### Poisson's ratio, Debye temperature and lattice parameter a of crystals of space group R-3 that contain oxygen

For 7 crystals of space group R-3 that contain oxygen, the Poisson's ratio, Debye temperature and lattice parameter a were calculated with SevenNet-l3i5+D3(BJ), using SevenNet, and are listed in the table.

```
crystal,Poisson's ratio,elastic Debye temperature (K),a (Å)
LaTaPb2O6,0.3456,265,6.1718
Na2NbSbO6,0.3187,506,5.5058
ScIn3O6,0.3271,451,5.4967
ScInO3,0.3230,498,5.4473
Ba2Zr2Ti3O12,0.2855,469,5.4401
Li8GeO6,0.2313,767,5.3110
Li2TaNbO6,0.2569,559,5.1995
```

The Poisson's ratio is highest for LaTaPb2O6 and lowest for Li8GeO6, with values of 0.3456 and 0.2313. As a rule, the Debye temperature is lower where the Poisson's ratio is higher, though the trend is not strict. One exception is Na2NbSbO6. Its Poisson's ratio of 0.3187 is higher than the 0.2855 of Ba2Zr2Ti3O12, but its Debye temperature, 506 K, is higher than that of Ba2Zr2Ti3O12, 469 K.